**Table of mean nearest-neighbour distance and surface energy for films that contain sulfur**

Calculated values of mean nearest-neighbour distance and surface energy are tabulated for 12 films that contain sulfur. The method is PET-MAD-S 1.6 and the program UPET.

| crystal | crystal structure | film | mean nearest-neighbour distance (Å) | surface energy (J/m²) |
|---|---|---|---|---|
| Cd2HgTe2S(010) | Imm2 | 8.9 Å | 2.66 | 0.3 |
| CdS(110) | zinc blende | 10.3 Å | 2.49 | 0.5 |
| MgHgS2(11-20) | R3m | 6.1 Å | 2.42 | 0.5 |
| Ga2TeS2(100) | I4_1md | 14.5 Å | 2.36 | 0.6 |
| HfTiS4(010) | Cmmm | 8.4 Å | 2.36 | 0.2 |
| PtS(101) | P4_2/mmc | 15.3 Å | 2.30 | 1.1 |
| CuSbS2(010) | Pnma | 5.7 Å | 2.28 | 0.4 |
| GaAg2BS4(100) | I-4 | 13.7 Å | 2.12 | 0.7 |
| RhWS2O2(010) | Cmmm | 4.0 Å | 2.12 | 1.7 |
| SiS2(110) | I-42d | 7.8 Å | 2.07 | 0.7 |
| Al2CS(11-20) | R3m | 6.8 Å | 1.95 | 1.1 |
| V2SiS2N2(11-20) | P-6m2 | 6.0 Å | 1.95 | 1.5 |

Where the mean nearest-neighbour distance is larger, the surface energy is mostly lower. The tendency does not hold for CdS(110) and HfTiS4(010). Although CdS(110) has the larger mean nearest-neighbour distance of the two (2.49 Å, 2.36 Å), its surface energy of 0.5 J/m² is higher than the 0.2 J/m² of HfTiS4(010).

The tendency also fails for Ga2TeS2(100) and CuSbS2(010). Although Ga2TeS2(100) has the larger mean nearest-neighbour distance of the two (2.36 Å, against 2.28 Å for CuSbS2(010)), its surface energy is higher: 0.6 J/m² as opposed to 0.4 J/m². Of all the entries, RhWS2O2(010) has the highest surface energy, at 1.7 J/m². The lowest is that of HfTiS4(010), at 0.2 J/m².